Below are 6 crystals of space group C222 with their minimum direct gap, lattice parameter c and density. The values come from optB88-vdW calculations run in CP2K 2026.2.

\begin{tabular}{lrrr}
\hline
crystal & minimum direct gap (eV) & c (Å) & density (g/cm³) \\
\hline
ZrTi3O8 & 2.15 & 5.462 & 4.07 \\
Si2GeO6 & 4.54 & 5.698 & 2.83 \\
Si2SnO6 & 3.28 & 5.876 & 3.09 \\
TiSi2O6 & 4.16 & 5.834 & 2.35 \\
Ti3GeO8 & 2.37 & 5.342 & 4.14 \\
HfTi3O8 & 2.21 & 5.442 & 5.12 \\
\hline
\end{tabular}

Crystals with a larger lattice parameter c tend to have a lower density. Si2SnO6 and Si2GeO6 go against this. Although Si2SnO6 has the larger lattice parameter c of the two (5.876 Å and 5.698 Å), its density of 3.09 g/cm³ is higher than the 2.83 g/cm³ of Si2GeO6. Taken as a group, the 3 crystals that contain silicon have a mean lattice parameter c of 5.803 Å. The remaining crystals have a mean of 5.415 Å.